**Computed values of density of states near the Fermi level and work function for films with (110) faces**

For 6 films with (110) faces, the density of states near the Fermi level and work function were computed at the PBE+D2 level with Quantum ESPRESSO. The results are collected in the table. Structural relaxation was carried out in advance with PBEsol.

```
crystal       crystal structure    film  DOS within 0.2 eV of the Fermi level (states/eV per atom)  work function (eV)
CrN(110)              rock salt   4.3 Å                                                      0.706                 4.6
FeCo(110)             CsCl type   9.9 Å                                                      0.610                 4.9
MoSiGe(110)                I4mm   9.2 Å                                                      0.546                 4.2
Al4Ni(110)                 I4/m  17.3 Å                                                      0.478                 4.4
LiAg2Sn(110)            Heusler   6.9 Å                                                      0.396                 4.2
ScN(110)              rock salt  11.1 Å                                                      0.056                 3.1
```

The work function is mostly larger where the density of states near the Fermi level is higher. This tendency is not followed by CrN(110) and FeCo(110). Although CrN(110) has the higher density of states near the Fermi level (0.706 states/eV per atom against 0.610 states/eV per atom), its work function is smaller (4.6 eV against 4.9 eV). Of all entries, the work function is largest for FeCo(110) (4.9 eV) and smallest for ScN(110) (3.1 eV).